# Band gaps of crystals of space group R-3m

The table lists the band gaps of 14 crystals of space group R-3m, calculated with HSEsol in VASP. Structural relaxation was carried out earlier with a separate method, PBE. The mean atomic mass follows from the formula alone and does not come from the calculations.

| crystal | mean atomic mass (u) | band gap (eV) |
|---|---|---|
| As | 74.92 | 0.000 |
| HgSnSe2 | 119.31 | 0.000 |
| Sb3As | 110.05 | 0.000 |
| Sn2Pb3Se3S2 | 116.01 | 0.396 |
| HgPbS2 | 117.98 | 0.677 |
| ZnPbS2 | 84.17 | 0.678 |
| Pb2TeSe | 155.24 | 0.990 |
| NaCrSe2 | 58.23 | 1.272 |
| ScAlN2 | 24.99 | 1.884 |
| AlAgO2 | 41.71 | 2.704 |
| ScInN2 | 46.95 | 3.007 |
| KYS2 | 48.03 | 3.263 |
| Li2MgMn3O8 | 23.64 | 3.321 |
| CsNaF2 | 48.47 | 7.283 |

A larger band gap generally goes with a lower mean atomic mass, although not in every case. The tendency does not hold for Pb2TeSe and As. Although Pb2TeSe has a larger band gap, 0.990 eV compared with 0.000 eV, its mean atomic mass of 155.24 u is higher than the 74.92 u of As. A further exception is found for CsNaF2 relative to ScAlN2. Its band gap of 7.283 eV is larger than the value of 1.884 eV for ScAlN2. Its mean atomic mass, however, is higher, at 48.47 u compared with 24.99 u.